For 6 crystals of space group Cmm2 that contain oxygen, the volume per atom and density were computed with PBE+D3(BJ) in VASP 6.6.1. The table shows them.

```
crystal  volume per atom (Å³)  density (g/cm³)
Li2TeO3                  13.7              3.8
CuSn2O3                  16.6              5.8
CdSn2O3                  17.0              6.5
MgSn2O3                  17.2              5.0
W2S3O3                   22.3              4.8
W2Se3O3                  25.4              5.3
```

The volume per atom is largest for W2Se3O3 (25.4 Å³) and smallest for Li2TeO3 (13.7 Å³). In this table the density and the volume per atom show no clear relation.

The density is mean atomic mass over volume per atom. In u and Å³, the factor 1.6605 turns this into g/cm³. For the 3 crystals that contain tin, the volume per atom averages 16.9 Å³. The remaining crystals average 20.5 Å³.